# A table of calculated formation energy, maximum zone-centre phonon frequency without LO shift and band gap for crystals that contain oxygen

Using the unnamed code and LDA, we determined the formation energy, maximum zone-centre phonon frequency without LO shift and band gap of 14 crystals that contain oxygen. The table summarizes these results.

```
crystal               structure  formation energy (eV/atom)  max. phonon at Γ, no LO shift (cm⁻¹)  band gap (eV)
SrCaPb2O6                 I-42m                       −1.98                                   665            0.3
La2MnCoO6                 Fm-3m                       −2.79                                   699            0.0
NaSbO3         cubic perovskite                       −1.74                                   772            0.0
SrCaSn2O6                 I-42m                       −2.56                                   772            2.4
ScTaO4                       Pc                       −3.55                                   806            3.0
CaZr2PbO6                P4/mmm                       −3.08                                   812            2.9
LuSc2BiO6                P4/mmm                       −2.81                                   823            1.3
Gd2MnRuO6                 Fm-3m                       −2.47                                   829            0.0
Y2MnRuO6                  Fm-3m                       −2.40                                   830            0.0
CaHf2PbO6                P4/mmm                       −3.15                                   833            3.0
RbVMnO6                    Imma                       −1.99                                   843            0.0
SrCaTi4Pb2O12            I4/mmm                       −3.06                                   854            1.9
MoTeO6                   P4/mbm                       −1.62                                   997            0.4
WMoO6                    P42_12                       −2.34                                  1063            0.5
```

The maximum zone-centre phonon frequency without LO shift ranged from 665 cm⁻¹ for SrCaPb2O6 to 1063 cm⁻¹ for WMoO6. The formation energy and the maximum zone-centre phonon frequency without LO shift did not follow each other in any evident way.

LDA typically underestimates band gaps relative to measurement.